The table lists the calculated band gap, volume per atom and density of 8 crystals of space group C2, obtained at the PBEsol level with VASP. The average atomic mass came from the formula alone, not from the calculations. These results did not reveal which crystals could be made in practice. Some of them existed only on paper.

| crystal | band gap (eV) | volume per atom (Å³) | mean atomic mass (u) | density (g/cm³) |
|---|---|---|---|---|
| Zn2SnPbSb2As2 | 0.000 | 28.6 | 106.3 | 6.16 |
| AlGaIn2BSb5 | 0.000 | 28.5 | 94.6 | 5.51 |
| ZrSnO4 | 2.659 | 25.2 | 45.7 | 3.01 |
| Ga3SbAs2 | 0.154 | 24.5 | 80.1 | 5.43 |
| In3AgAu | 0.000 | 22.5 | 129.9 | 9.56 |
| Zn2Cu4GeSnSe8 | 0.000 | 22.1 | 75.5 | 5.67 |
| TaNbP2 | 0.000 | 15.5 | 84.0 | 9.00 |
| LiGaAs2O7 | 2.761 | 11.4 | 30.8 | 4.47 |

- Where the band gap was larger, the density was usually lower.
- Not every pair followed this tendency. LiGaAs2O7 had the larger band gap (2.761 eV against 2.659 eV for ZrSnO4), yet its density was higher: 4.47 g/cm³ against 3.01 g/cm³.
- Among the 3 crystals that contain tin, the density averaged 4.95 g/cm³, against 6.79 g/cm³ among the rest.